Data brief: minimum direct gaps of crystals of space group Cm

Calculated values of minimum direct gaps are given for 10 crystals of space group Cm. The calculations used LAK in VASP 6.6.1. The geometries used were relaxed with r2SCAN in advance. Unlike the other columns, the mean atomic mass comes from the formula alone.

| crystal | minimum direct gap (eV) | mean atomic mass (u) |
|---|---|---|
| Si5Ge6Pb | 0.44 | 65 |
| Al2In4Sb3P3 | 0.56 | 81 |
| Al2Ga3InSb6 | 0.59 | 92 |
| In5As4P | 0.72 | 90 |
| GaAlSb2 | 0.92 | 85 |
| GaInAsP | 0.97 | 73 |
| GaAlAs2 | 1.82 | 62 |
| GaAlP2 | 2.46 | 40 |
| Al2GaInN4 | 2.72 | 37 |
| GaAlN2 | 3.91 | 31 |

As a tendency, a larger minimum direct gap goes with a lower mean atomic mass. Compare In5As4P with Si5Ge6Pb: the minimum direct gap is 0.72 eV against 0.44 eV, so larger for In5As4P, while the mean atomic mass of In5As4P is higher, 90 u against 65 u. With one element replaced by the next one down its group each time, the minimum direct gap falls throughout: GaAlN2 3.91 eV, GaAlP2 2.46 eV, GaAlAs2 1.82 eV, GaAlSb2 0.92 eV.